## Computed effective electron mass, formation energy and band gap for a set of crystals that contain hafnium

The table below lists the effective electron mass, formation energy and band gap of 13 crystals that contain hafnium, as calculated with PBE in GPAW 26.7.0. Mean atomic masses were derived from the formulas and are not outputs of the calculations.

```
crystal     structure  electron mass (mₑ)  mean atomic mass (u)  formation energy (eV/atom)  band gap (eV)
HfSi7C8            Pm                 0.4                  29.4                       -0.14           1.52
ZrHfSi8C10         Cm                 0.4                  30.7                       -0.12           0.76
HfSi4GeN8       F-43m                 0.3                  34.0                       -0.72           2.74
Zr2HfSiO8        Amm2                 0.8                  43.1                       -3.02           3.54
HfZnIn2O6         R-3                 0.3                  57.0                       -1.98           2.14
Zr3HfS8          Pmm2                 0.2                  59.1                       -1.35           0.87
ZrHf4GeO12       I222                 0.7                  59.4                       -2.91           4.40
HfCdCu2O4        C2/m                 0.6                  60.2                       -1.65           1.21
SrHfO3           P4mm                 0.6                  62.8                       -3.29           3.73
HfWO5            I4mm                 0.5                  63.2                       -2.57           1.56
Hf3SnO8          Pmm2                 0.5                  65.2                       -2.93           2.66
HfNF           Pmn2_1                 0.9                  70.5                       -2.38           2.75
HfTl2As2S6        P-3                 1.1                  84.5                       -0.63           1.61
```

In general, the band gap is smaller where the formation energy is higher. This does not hold for HfSi4GeN8 compared with HfWO5. With a higher formation energy, -0.72 eV/atom versus -2.57 eV/atom, HfSi4GeN8 nonetheless has a larger band gap, 2.74 eV versus 1.56 eV.